# Calculated static permittivity, refractive index and volume per atom of crystals of space group R-3m that contain sulfur

Here we look at 9 crystals of space group R-3m that contain sulfur. For each one, the table gives the static permittivity, refractive index and volume per atom, calculated with r2SCAN using the unnamed plane-wave code.

| crystal | static relative permittivity | long-wavelength refractive index | volume per atom (Å³) |
|---|---|---|---|
| NaYS2 | 12.2 | 2.177 | 22.65 |
| AgGaS2 | 12.3 | 2.713 | 20.39 |
| LiBiS2 | 182.9 | 2.946 | 21.53 |
| RbLaS2 | 11.9 | 2.074 | 30.90 |
| KYS2 | 10.9 | 2.103 | 25.88 |
| MgS2 | 8.3 | 2.320 | 20.52 |
| AlCuS2 | 9.3 | 2.506 | 18.50 |
| YAuS2 | 9.7 | 2.365 | 26.71 |
| KLuS2 | 10.9 | 2.128 | 24.69 |

The largest volume per atom belongs to RbLaS2 (30.90 Å³), and the smallest to AlCuS2 (18.50 Å³). The refractive index and the volume per atom tend to move in opposite directions: where the refractive index is higher, the volume per atom is mostly smaller. The trend is not followed by LiBiS2 and AlCuS2. The refractive index of LiBiS2 is higher (2.946, against 2.506 for AlCuS2), while the volume per atom of LiBiS2, at 21.53 Å³, is larger than the 18.50 Å³ of AlCuS2.